**Calculated isotopically pure lattice thermal conductivity at 300 K, volume per atom and band gap of crystals of space group P3m1 that contain sulfur**

Using r2SCAN as implemented in the unnamed plane-wave code, we obtain the isotopically pure lattice thermal conductivity at 300 K, volume per atom and band gap of 13 crystals of space group P3m1 that contain sulfur, shown in the table.

| crystal | lattice thermal conductivity at 300 K, single isotopes (W/(m K)) | volume per atom (Å³) | band gap (eV) |
|---|---|---|---|
| MgZn3S4 | 19.04 | 20.3 | 2.86 |
| MgZn3SeS3 | 13.94 | 21.1 | 2.24 |
| MgZn5Se2S4 | 13.67 | 21.1 | 2.22 |
| Zn3TeS2 | 11.09 | 22.4 | 0.77 |
| Zn3CdSeS3 | 10.65 | 21.7 | 1.88 |
| Mg2ZnCdS4 | 9.98 | 22.6 | 2.54 |
| ZnCd2S3 | 8.54 | 23.4 | 1.69 |
| ZnCd3S4 | 8.51 | 23.9 | 1.72 |
| ZnCd5S6 | 8.03 | 24.4 | 1.60 |
| Cd4Te2SeS | 3.52 | 31.0 | 0.58 |
| Zn2Cd2TeS3 | 3.39 | 24.5 | 0.00 |
| Zn3HgSeS3 | 3.11 | 21.9 | 1.26 |
| Cd3HgS4 | 3.08 | 25.6 | 0.95 |

Of all crystals listed, MgZn3S4 shows the highest isotopically pure lattice thermal conductivity at 300 K, at 19.04 W/(m K), while Cd3HgS4 shows the lowest, at 3.08 W/(m K). A larger volume per atom largely goes together with a lower isotopically pure lattice thermal conductivity at 300 K, though not for every pair of crystals.

ZnCd3S4 departs from this trend: its volume per atom is larger than that of Zn3HgSeS3 (23.9 Å³ against 21.9 Å³), yet its isotopically pure lattice thermal conductivity at 300 K is higher (8.51 W/(m K) against 3.11 W/(m K)). Averaged over the 4 crystals that contain magnesium, the isotopically pure lattice thermal conductivity at 300 K is 14.16 W/(m K), compared with 6.66 W/(m K) for the rest. Although the volume per atom of Zn3CdSeS3 (21.7 Å³) is close to that of Zn3HgSeS3 (21.9 Å³), the two differ clearly in isotopically pure lattice thermal conductivity at 300 K, with 10.65 W/(m K) and 3.11 W/(m K).

Some of these crystals exist only on paper, and calculations of this kind do not tell whether the others can be made.